# Calculated volume per atom, density and minimum direct gap of crystals that contain silicon

Calculations with GFN1-xTB in tblite gave the volume per atom, density and minimum direct gap of 12 crystals that contain silicon, which are listed in the table. No calculation was needed for the mean atomic mass, which followed from the formula.

| crystal | structure | volume per atom (Å³) | density (g/cm³) | mean atomic mass (u) | minimum direct gap (eV) |
|---|---|---|---|---|---|
| Si9Ge5 | C2 | 22.8 | 3.205 | 44 | 0.580 |
| Si2Ge | C2/c | 22.8 | 3.131 | 43 | 0.430 |
| Si3Ge | Pm | 22.5 | 2.889 | 39 | 0.364 |
| Si4Ge | Cm | 22.4 | 2.738 | 37 | 0.807 |
| HfSi4C5 | P3m1 | 12.3 | 4.746 | 35 | 1.357 |
| Si3N4 | P31c | 11.4 | 2.912 | 20 | 4.816 |
| TiSi5C6 | P31m | 11.4 | 3.168 | 22 | 1.096 |
| TiSi3C4 | P-4m2 | 11.3 | 3.304 | 23 | 0.918 |
| Si2C3 | R3m | 10.4 | 2.942 | 18 | 1.055 |
| TiSi2N4 | Cc | 10.4 | 3.652 | 23 | 1.079 |
| SiC2 | P-3m1 | 9.4 | 3.074 | 17 | 2.148 |
| SiC3 | P-4m2 | 8.2 | 3.243 | 16 | 3.255 |

Averaged over the 4 crystals that contain germanium, the volume per atom was 22.6 Å³, against 10.6 Å³ for the rest. The volume per atom mostly rose with the mean atomic mass across the table. TiSi2N4 and Si3N4 went against this tendency. TiSi2N4 had the higher mean atomic mass (23 u against 20 u), yet its volume per atom (10.4 Å³) was smaller than that of Si3N4 (11.4 Å³).